The table lists the volume per atom, elastic constant C12 and shear modulus of 12 crystals that contain zinc, calculated with PBE in the unnamed plane-wave code.

```
crystal	structure	volume per atom (Å³)	C12 (GPa)	shear modulus (GPa)
ZnSiP2	I-42d	19.342	56.10	53.9
MgZnO2	P-6m2	11.578	120.81	51.2
ZnPd3O4	Pm-3n	11.866	129.76	34.8
ZrZnF6	Fm-3m	16.925	37.45	29.1
ZnCdO2	P-4m2	14.428	63.91	27.0
MgZn2S3	P3m1	21.124	44.70	26.9
Zn6TeSe4S	P3m1	23.950	39.93	26.2
ZnCuS2	P3m1	18.929	62.09	25.8
CdZnS2	P3m1	23.015	44.29	22.6
MgZn2Se3	P3m1	24.655	36.37	22.1
Mg3ZnHg2S6	P3m1	23.827	43.85	18.6
ZnCd3Te2Se2	P3m1	31.337	31.75	13.7
```

Where the shear modulus is higher, the volume per atom is mostly smaller. ZnSiP2 and ZnCdO2 go against this: ZnSiP2 has the higher shear modulus (53.9 GPa against 27.0 GPa), yet its volume per atom is larger (19.342 Å³ against 14.428 Å³).

Volumes from PBE tend to be slightly larger than measured ones, which makes the densities slightly too low.